Crystals that contain oxygen: minimum direct gaps

The rows hold 12 crystals that contain oxygen. Their minimum direct gaps are calculated values, obtained with PBE0 in VASP. The geometries come from an earlier relaxation with PBEsol. The mean atomic masses need no calculation. The formulas fix them. These calculations do not show whether all of these crystals can be made. Some exist only on paper.

\begin{tabular}{lrrr}
\hline
crystal & structure & minimum direct gap (eV) & mean atomic mass (u) \\
\hline
Na3AgO3 & P4\_2/mnm & 3.9 & 32.12 \\
NaPb2BiO6 & P4mm & 2.8 & 74.24 \\
TiSiSn2O8 & Cmm2 & 4.5 & 36.78 \\
ScGaO3 & P6\_3/mmc & 5.6 & 32.54 \\
Rb6CuAuO2 & P-6m2 & 2.8 & 80.53 \\
InBO3 & R-3c & 5.9 & 34.73 \\
Si2GeO6 & C2 & 7.4 & 24.98 \\
Si3GeO8 & C2/m & 6.7 & 23.74 \\
LaSc2AlO6 & R3 & 6.7 & 35.18 \\
NaAgO & half-Heusler & 0.8 & 48.95 \\
Na2TaNbO6 & Fm-3m & 4.0 & 41.58 \\
HfSnO4 & Cmmm & 4.8 & 60.20 \\
\hline
\end{tabular}

- Sort the rows by mean atomic mass, and the minimum direct gap mostly falls.
- Exceptions exist. Take LaSc2AlO6: its mean atomic mass, 35.18 u, is higher than that of Na3AgO3, 32.12 u. Yet its minimum direct gap, 6.7 eV, is larger than that of Na3AgO3, 3.9 eV.
- HfSnO4 and Na2TaNbO6 likewise go against the tendency. With 60.20 u, HfSnO4 has the higher mean atomic mass of the two. Na2TaNbO6 has 41.58 u. Yet the minimum direct gap of HfSnO4, 4.8 eV, is larger than that of Na2TaNbO6, 4.0 eV.
- Split the table. The 4 crystals that contain sodium average 2.9 eV in minimum direct gap, the remaining ones 5.5 eV.